Here we give the formation energy and mean nearest-neighbour distance of 10 crystals of space group Fmmm. The values come from PET-MAD-S 1.6 calculations in UPET 0.3.1. Note one point about the mean atomic mass. It is taken from the formula, not calculated.

```
crystal      formation energy (eV/atom)  mean nearest-neighbour distance (Å)  mean atomic mass (u)
Nb2F                            -1.1708                               2.0744                    68
Mg2SeS                          -1.5786                               2.6332                    40
GaInTeSe                        -0.4738                               2.6980                    98
TiMo4                           -0.0615                               2.7159                    86
ZrTi2Zn2Sn2                     -0.3656                               2.7262                    79
Ta2W3                           -0.0512                               2.7613                   183
Nb2W                            -0.0356                               2.7827                   123
CaSbCl                          -1.4935                               2.8268                    66
CaSbBr                          -1.3052                               2.9359                    81
CaSbI                           -1.0186                               3.0547                    96
```

- In most cases, a crystal with a higher formation energy also has a higher mean atomic mass. This is a tendency, not a law.
- Among the departures from this tendency is TiMo4. Its formation energy of -0.0615 eV/atom exceeds the -0.4738 eV/atom of GaInTeSe, whereas its mean atomic mass (86 u) is lower than the 98 u found for GaInTeSe.
- The series CaSbCl -1.4935 eV/atom, CaSbBr -1.3052 eV/atom, CaSbI -1.0186 eV/atom replaces one element by heavier members of its group. The formation energy rises each time.
- The formation energy ranges from -1.5786 eV/atom for Mg2SeS to -0.0356 eV/atom for Nb2W.
- The formation energy averages -1.2724 eV/atom over the 3 crystals that contain calcium. Over the other crystals it averages -0.5339 eV/atom.